### Density of states near the Fermi level, formation energy, mean nearest-neighbour distance and minimum optical phonon frequency for a set of crystals of space group C222

Values: density of states near the Fermi level, formation energy, mean nearest-neighbour distance and minimum optical phonon frequency of 19 crystals of space group C222, obtained from PBEsol calculations run in the unnamed code.

```
crystal      DOS within 0.2 eV of the Fermi level (states/eV per atom)  formation energy (eV/atom)  mean nearest-neighbour distance (Å)  min. optical phonon at Γ (cm⁻¹)
V2Zn5Pt                                                          0.782                       -0.05                                 2.62                            48.99
Ti2VGe6                                                          0.396                       -0.44                                 2.61                            99.85
TaNb2Ge6                                                         0.395                       -0.41                                 2.66                            90.04
Ti2NbGe6                                                         0.349                       -0.50                                 2.65                            98.41
Nb2VSi6                                                          0.446                       -0.62                                 2.52                           145.86
NbV2Si6                                                          0.512                       -0.59                                 2.49                           150.08
GaInSb2                                                          0.384                        0.00                                 2.88                            25.03
TiNb2Si6                                                         0.256                       -0.67                                 2.56                           128.84
AuPtSn8                                                          0.391                       -0.23                                 2.80                            39.77
Ta2NbSi2Ge4                                                      0.390                       -0.43                                 2.60                            93.91
V2Zn5In                                                          0.602                        0.17                                 2.66                            63.96
NbMo2Si6                                                         0.281                       -0.60                                 2.54                           176.93
V2Zn5Al                                                          0.755                        0.08                                 2.65                            78.49
Ti2TaGe6                                                         0.337                       -0.47                                 2.65                            92.11
TiTa2Si6                                                         0.240                       -0.63                                 2.55                           103.55
AuPdSn8                                                          0.386                       -0.22                                 2.79                            37.88
CoAuSn8                                                          0.384                       -0.13                                 2.69                            46.23
CuAuSn8                                                          0.458                       -0.07                                 2.77                            33.36
Ti2TaSi6                                                         0.298                       -0.65                                 2.55                           117.55
```

The highest minimum optical phonon frequency belongs to NbMo2Si6 (176.93 cm⁻¹), the lowest to GaInSb2 (25.03 cm⁻¹). In most pairs of crystals, the one with the larger mean nearest-neighbour distance has the lower minimum optical phonon frequency. The trend fails for TaNb2Ge6 against V2Zn5Pt. With the larger mean nearest-neighbour distance (2.66 Å against 2.62 Å), TaNb2Ge6 has the higher minimum optical phonon frequency (90.04 cm⁻¹ against 48.99 cm⁻¹). AuPtSn8 and CuAuSn8 likewise run against the trend, since the mean nearest-neighbour distance of AuPtSn8 is larger, 2.80 Å compared with 2.77 Å, while its minimum optical phonon frequency is higher, 39.77 cm⁻¹ compared with 33.36 cm⁻¹. With mean nearest-neighbour distance 2.54 Å for NbMo2Si6 and 2.55 Å for TiTa2Si6, the two are close, yet their minimum optical phonon frequencies differ clearly: 176.93 cm⁻¹ against 103.55 cm⁻¹. In the series Ti2VGe6 99.85 cm⁻¹, Ti2NbGe6 98.41 cm⁻¹, Ti2TaGe6 92.11 cm⁻¹, one element moves down its group and the minimum optical phonon frequency falls at each step.